Below are 6 films that contain titanium. For each one the table gives the minimum direct gap, ionisation energy and electron affinity, as calculated with PBEsol in GPAW with local orbitals. The structures used here had been relaxed beforehand with a different method, PBE.

| crystal | crystal structure | film | minimum direct gap (eV) | ionisation energy (eV) | electron affinity (eV) |
|---|---|---|---|---|---|
| HfTiO4(010) | P2_1/m | 3.6 Å | 3.815 | 7.92 | 4.29 |
| TiO2(001) | C2/m | 12.7 Å | 2.670 | 7.00 | 4.65 |
| ZrTiO4(001) | – | 8 Å, O at the surface | 2.288 | 6.24 | 3.95 |
| Rb2TiCl6(111) | Fm-3m | 11.8 Å | 2.182 | 6.60 | 4.43 |
| Zr3Ti3S4O8(001) | – | 8 Å, S at the surface | 1.332 | 6.84 | 5.51 |
| Zr3Ti3Se4O8(001) | – | 8 Å, Se at the surface | 0.902 | 6.18 | 5.27 |

The table spans electron affinity values from 3.95 eV for ZrTiO4(001) up to 5.51 eV for Zr3Ti3S4O8(001). On the whole, electron affinity and minimum direct gap pull in opposite directions here: where the electron affinity is larger, the minimum direct gap is usually smaller. Exceptions exist. For HfTiO4(010), the electron affinity is 4.29 eV and the minimum direct gap 3.815 eV, for ZrTiO4(001) they are 3.95 eV and 2.288 eV, so the electron affinity of HfTiO4(010) is larger while its minimum direct gap is larger.